### Density of states near the Fermi level, volume per atom and Fermi velocity of crystals that contain nitrogen

Calculation setup: AM05, code VASP. The table gives density of states near the Fermi level, volume per atom and Fermi velocity for 7 crystals that contain nitrogen. Unlike the other columns, mean atomic mass follows from the formula and was not calculated.

```
crystal          mean atomic mass (u)  DOS within 0.2 eV of the Fermi level (states/eV per atom)  volume per atom (Å³)  mean Fermi velocity (×10⁵ m/s)
ZrTaN2 (P4/mmm)                  75.0                                                       0.40                11.038                           9.213
ZrTiN2 (P4/mmm)                  41.8                                                       0.40                10.673                           7.543
MoN (NiAs type)                  55.0                                                       0.45                 9.737                           7.127
HfTiCN (P4/mmm)                  63.1                                                       0.28                10.706                           6.924
TiWN2 (P4/mmm)                   64.9                                                       0.50                 9.602                           6.506
HfWN2 (P4/mmm)                   97.6                                                       0.50                10.540                           6.232
ZrWN2 (P4/mmm)                   75.8                                                       0.51                10.736                           6.205
```

Density of states near the Fermi level and Fermi velocity run against each other here: a higher density of states near the Fermi level mostly comes with a lower Fermi velocity. Compare ZrTaN2 with HfTiCN: density of states near the Fermi level 0.40 states/eV per atom against 0.28 states/eV per atom, so ZrTaN2 has the higher density of states near the Fermi level. Its Fermi velocity, 9.213 ×10⁵ m/s, is still higher than the 6.924 ×10⁵ m/s of HfTiCN.